### Worked example with films that contain oxygen and their band gap, mean nearest-neighbour distance, surface energy and maximum atomic spin moment

We calculated the band gap, mean nearest-neighbour distance, surface energy and maximum atomic spin moment for 9 films that contain oxygen and collected the results in the table below. The method was PBE, and the program was the unnamed code.

| crystal | crystal structure | film | band gap (eV) | mean nearest-neighbour distance (Å) | surface energy (J/m²) | max. spin moment of an atom (μB) |
|---|---|---|---|---|---|---|
| VMnO4(100) | Pmn2_1 | 7.2 Å | 0.00 | 1.7670 | 0.73 | 2.96 |
| Li2VO3(010) | Cc | 4.2 Å | 0.25 | 1.7903 | 0.85 | 0.67 |
| VO2(100) | C2/m | 17.2 Å | 0.00 | 1.8061 | 0.74 | 1.06 |
| TiAlO3(11-20) | R-3 | 7.4 Å | 0.00 | 1.8588 | 1.35 | 0.76 |
| MgCoO2(100) | Pmn2_1 | 4.9 Å | 0.35 | 1.8969 | 0.90 | 2.35 |
| YTiO3(100) | Pnma | 5.7 Å | 0.26 | 1.9764 | 1.10 | 0.42 |
| La2ScFeO6(11-20) | P-6m2 | 7.6 Å | 0.26 | 2.0206 | 0.45 | 3.35 |
| FeCuSeO(11-20) | P3m1 | 7.0 Å | 0.00 | 2.0392 | 0.04 | 3.23 |
| VTeO(100) | Cmmm | 9.6 Å | 0.00 | 2.1113 | 0.19 | 1.65 |

The maximum atomic spin moment and the surface energy tended to move in opposite directions. Crystals whose maximum atomic spin moment was larger mostly had a surface energy that was lower. Not all crystals followed this. Compared with VTeO(100), VMnO4(100) had a larger maximum atomic spin moment, 2.96 μB against 1.65 μB, and still a higher surface energy, 0.73 J/m² against 0.19 J/m². MgCoO2(100) was also an exception: its maximum atomic spin moment was larger than that of VO2(100) (2.35 μB against 1.06 μB), yet its surface energy was higher (0.90 J/m² against 0.74 J/m²). Looking down the surface energy column, we found the largest value for TiAlO3(11-20) (1.35 J/m²) and the smallest for FeCuSeO(11-20) (0.04 J/m²).